Computed volumes per atom for crystals that contain magnesium

The table below lists the volumes per atom of 17 crystals that contain magnesium, calculated with PET-MAD-S 1.6 in UPET 0.3.1. Values of the mean atomic mass come from the chemical formula alone and are not outputs of the calculations.

| crystal | structure | mean atomic mass (u) | volume per atom (Å³) |
|---|---|---|---|
| MgNb6In | P-4m2 | 87.1 | 18.7 |
| SrMgF4 | Pmn2_1 | 31.3 | 12.4 |
| Mg3Bi2 | P-3m1 | 98.2 | 28.0 |
| Ba2MgInGe2 | Pmm2 | 93.2 | 31.3 |
| Mg2Zn3O5 | R3m | 32.5 | 11.8 |
| Mg3HgTe3S | P3m1 | 86.0 | 31.2 |
| MgGeSeS | R3m | 52.0 | 20.6 |
| Mg2ZnCdO4 | P3m1 | 36.3 | 12.8 |
| BaMg4Si3 | P4/mmm | 39.9 | 22.8 |
| Mg2ZnO3 | Immm | 27.0 | 9.4 |
| Mg5TeS4 | R-3m | 37.7 | 19.2 |
| Mg2Zn3S5 | R3m | 40.5 | 20.8 |
| MgMoN2 | P6_3/mmc | 37.1 | 9.6 |
| MgZn2CdSe4 | P-42m | 72.9 | 25.0 |
| MgSnSeC | R3m | 58.5 | 22.0 |
| Mg3Br4F2 | I4/mmm | 47.8 | 25.4 |
| Mg3P2 | Pn-3m | 27.0 | 21.5 |

At 31.3 Å³, Ba2MgInGe2 has the largest volume per atom in the table, and Mg2ZnO3, at 9.4 Å³, has the smallest. A larger volume per atom tends to go with a higher mean atomic mass, although the relation is not strict.

Against this tendency, the mean atomic mass of BaMg4Si3 is lower than that of MgNb6In, 39.9 u as opposed to 87.1 u, even though BaMg4Si3 has the larger volume per atom of the two (22.8 Å³ as opposed to 18.7 Å³). In the case of Mg3P2 and MgMoN2, too, the expected relation does not hold. The volume per atom of Mg3P2 is larger (21.5 Å³ versus 9.6 Å³ for MgMoN2), but the mean atomic mass of Mg3P2 is lower (27.0 u versus 37.1 u).